# Crystals of space group R-3: volume per atom and density from calculation

For 17 crystals of space group R-3, the volume per atom and density were calculated with MACE-MPA-0 in MACE, and the table gathers the results. Unlike the other columns, the mean atomic mass comes straight from the formula rather than from the calculations.

```
crystal      volume per atom (Å³)  density (g/cm³)  mean atomic mass (u)
Li8TiO6                       8.6              2.6                 13.29
Li8HfO6                       9.1              4.0                 22.00
Li8ZrO6                       9.2              2.9                 16.18
Al3InO6                       9.8              4.9                 29.18
GaCuC2O6                     10.1              4.2                 25.33
CuHgC2O6                     11.2              5.7                 38.42
LiMnF3                       12.2              3.2                 23.77
MnFeBi2O6                    12.6              8.2                 62.47
CaLa2SiO6                    12.6              5.8                 44.20
La2PtGeO6                    13.3              8.0                 64.15
La4Zr2HfO12                  14.0              6.9                 58.35
In2O3                        14.1              6.6                 55.53
Sr2LaRuO6                    15.1              5.6                 51.12
TaSn2BiO6                    15.6              7.7                 72.33
BaY2FeO6                     15.7              4.9                 46.70
WMo6                         15.7             11.5                108.51
Li3SbS3                      20.7              2.7                 34.11
```

Crystals with a larger volume per atom tend to have a higher mean atomic mass as well. One pair that goes against it is Li3SbS3 and MnFeBi2O6. Although Li3SbS3 has the larger volume per atom, 20.7 Å³ compared with 12.6 Å³, its mean atomic mass of 34.11 u is lower than the 62.47 u of MnFeBi2O6. No other crystal in the table reaches the volume per atom of Li3SbS3, 20.7 Å³, and none falls below that of Li8TiO6, 8.6 Å³. Those that contain oxygen, 14 in all, reach a mean volume per atom of 12.2 Å³, while the remaining crystals average 16.2 Å³. A calculation can describe a crystal without showing that it can be made. Some of the crystals here exist only on paper.